The following table holds band gap and volume per atom of 7 crystals of space group R-3m that contain bismuth, as computed with PW91 in SIESTA 5.4.2. We take the mean atomic mass from the formula, not from the calculations.

```
crystal  band gap (eV)  volume per atom (Å³)  mean atomic mass (u)
NaBiTe2          1.094                33.654                 121.8
NaBiSe2          1.097                27.892                  97.5
Bi               0.000                36.942                 209.0
KBiTe2           1.098                37.845                 125.8
TlBiSe2          0.282                31.099                 142.8
TlBiTe2          0.455                36.189                 167.1
LiBiTe2          1.085                29.958                 117.8
```

The band gap spans from 0.000 eV for Bi to 1.098 eV for KBiTe2. The band gap and the mean atomic mass tend to move in opposite directions: a larger band gap usually comes with a lower mean atomic mass. Compare KBiTe2 with LiBiTe2: the band gap of KBiTe2 is larger (1.098 eV against 1.085 eV), and still its mean atomic mass is higher, at 125.8 u against 117.8 u.